### Data on volume per atom and density for crystals of space group Cmmm that contain platinum

Using UPET at the PET-OMat-S level, we calculated the volume per atom and density of 8 crystals of space group Cmmm that contain platinum. The table summarizes the results.

| crystal | volume per atom (Å³) | density (g/cm³) |
|---|---|---|
| YNiPt4 | 17.345 | 14.806 |
| Al14NiPt | 15.478 | 4.234 |
| Al5Co2Pt3 | 13.612 | 10.223 |
| Al4NiPt2Ru | 13.692 | 9.973 |
| PdPt3 | 15.494 | 18.532 |
| Al6CuPt3Rh2 | 14.107 | 9.971 |
| FeNiPt2 | 13.231 | 15.835 |
| Fe2PdPt | 13.889 | 12.350 |

The density and the volume per atom show no clear relation in this table. The density of a crystal follows from its mean atomic mass in u divided by its volume per atom in Å³, times 1.6605 for a result in g/cm³. With 17.345 Å³, YNiPt4 shows the largest volume per atom. FeNiPt2 shows the smallest, with 13.231 Å³.